We consider 12 crystals that contain oxygen. Their minimum direct gaps were calculated at the PBEsol+D3(BJ) level with GPAW 26.7.0 and are listed in the table. Relaxation of the crystal structures had been carried out earlier, with r2SCAN+D3(BJ). The mean atomic mass needs no calculation, since it follows from the chemical formula alone.

```
crystal           minimum direct gap (eV)  mean atomic mass (u)
LiHO (P4/nmm)                       4.303                   8.0
MgH2O2 (P-3m1)                      4.531                  11.7
GaN5O14 (I-4)                       1.321                  18.2
ZnH2O2 (P-3m1)                      2.743                  19.9
H2SeO3 (P1)                         4.590                  21.5
Al2Ge4O11 (P-1)                     2.303                  30.6
In2Ge4O11 (P-1)                     1.049                  40.9
GeSnO3 (C2/m)                       1.053                  47.9
SnO2 (CdI2 type)                    2.009                  50.2
MgSn5O6 (P4mm)                      1.355                  59.5
MgSn5O6 (Cm)                        1.235                  59.5
Bi2Se2O (P4/nmm)                    0.697                 118.4
```

The minimum direct gap ranges from 0.697 eV for Bi2Se2O to 4.590 eV for H2SeO3. As a rule, though not without exceptions, the crystals with the larger minimum direct gaps show the lower mean atomic masses.

Compared with In2Ge4O11, MgSn5O6 (P4mm) has a larger minimum direct gap (1.355 eV versus 1.049 eV) but a mean atomic mass that is higher (59.5 u versus 40.9 u), contrary to the general tendency. The tendency likewise fails for Al2Ge4O11 and GaN5O14. At 2.303 eV, the minimum direct gap of Al2Ge4O11 is larger than the 1.321 eV of GaN5O14, while its mean atomic mass, at 30.6 u, is higher than that of GaN5O14 (18.2 u). A mean minimum direct gap of 4.042 eV is found for the 4 crystals that contain hydrogen, compared with 1.378 eV for the rest.